For 12 films with (11-20) faces we have calculated the electron affinity, ionisation energy and minimum direct gap with LDA, and the runs were done in SIESTA 5.4.2. The results are tabulated below. The geometries used here come from an earlier relaxation with PBEsol.

| crystal | crystal structure | film | electron affinity (eV) | ionisation energy (eV) | minimum direct gap (eV) |
|---|---|---|---|---|---|
| Si2GeSn(11-20) | R3m | 4.1 Å, H-capped | 3.1 | 5.1 | 2.0 |
| Ge(11-20) | P6_3/mmc | 12.0 Å, H-capped | 3.5 | 4.4 | 1.0 |
| GaCuS2(11-20) | P3m1 | 3.7 Å | 3.6 | 5.8 | 2.3 |
| In3SbAs2(11-20) | P3m1 | 4.4 Å | 3.7 | 5.1 | 1.7 |
| Al2O3(11-20) | R3m | 9.1 Å | 3.8 | 7.1 | 3.4 |
| LiTaO3(11-20) | R3c | 10.3 Å | 3.8 | 7.1 | 3.3 |
| GaInP2(11-20) | P3m1 | 8.0 Å | 3.8 | 5.5 | 1.8 |
| AlGaIn2Sb4(11-20) | P3m1 | 11.2 Å | 3.9 | 4.8 | 0.9 |
| InTlS2(11-20) | P6_3/mmc | 7.7 Å | 4.2 | 5.5 | 1.3 |
| AlGa4P5(11-20) | R3m | 7.7 Å | 4.3 | 5.5 | 1.5 |
| ZnSiN2(11-20) | R-3m | 7.1 Å | 4.4 | 4.7 | 0.4 |
| InN(11-20) | wurtzite | 5.3 Å | 5.0 | 5.4 | 0.4 |

By and large, the minimum direct gap rises with the ionisation energy. Crystals whose ionisation energy is higher tend to have a minimum direct gap that is larger. Compare InTlS2(11-20) and Si2GeSn(11-20). Although InTlS2(11-20) has the higher ionisation energy (5.5 eV, with 5.1 eV for Si2GeSn(11-20)), its minimum direct gap is smaller, at 1.3 eV against 2.0 eV. With an ionisation energy of 5.5 eV, GaInP2(11-20) is very near InN(11-20) at 5.4 eV. The minimum direct gap is another matter: 1.8 eV against 0.4 eV.